# Computed minimum direct gap and effective electron mass of selected crystals that contain zinc

The table lists the minimum direct gap and effective electron mass of 12 crystals that contain zinc, calculated with GLLB-SC in GPAW. The structures used here were first relaxed with PBE. Mean atomic mass is taken from the formula, not from the calculations.

| crystal | mean atomic mass (u) | minimum direct gap (eV) | electron mass (mₑ) |
|---|---|---|---|
| MgZn2SnO4 (P-42m) | 42 | 1.83 | 0.54 |
| ZnPbTeSe (R3m) | 120 | 2.32 | 0.46 |
| MgZnF4 (P-42_1m) | 28 | 8.76 | 0.63 |
| Zn3Te2Se (P6_3mc) | 88 | 1.07 | 0.11 |
| ZnCdHgTe3 (Imm2) | 127 | 0.51 | 0.04 |
| Zn3CdSe4 (Pmm2) | 78 | 1.76 | 0.11 |
| Zn3Te2S (I-4m2) | 81 | 1.76 | 0.12 |
| ZnF2 (rutile) | 34 | 6.64 | 0.50 |
| ZnPb2Se2S (Cm) | 112 | 2.44 | 0.35 |
| MgZnSi2N4 (P2_1) | 25 | 5.81 | 0.36 |
| Mg5ZnSe6 (R3) | 55 | 4.23 | 0.23 |
| HfZn4Si2GeN8 (P1) | 43 | 4.19 | 0.31 |

Where the minimum direct gap is larger, the effective electron mass is usually larger too. Mg5ZnSe6 has a larger minimum direct gap than MgZn2SnO4 (4.23 eV against 1.83 eV). Its effective electron mass is nevertheless smaller: 0.23 mₑ against 0.54 mₑ. HfZn4Si2GeN8 compared with ZnPbTeSe is an exception too. Although the minimum direct gap of HfZn4Si2GeN8 is larger (4.19 eV against 2.32 eV), its effective electron mass is smaller: 0.31 mₑ against 0.46 mₑ.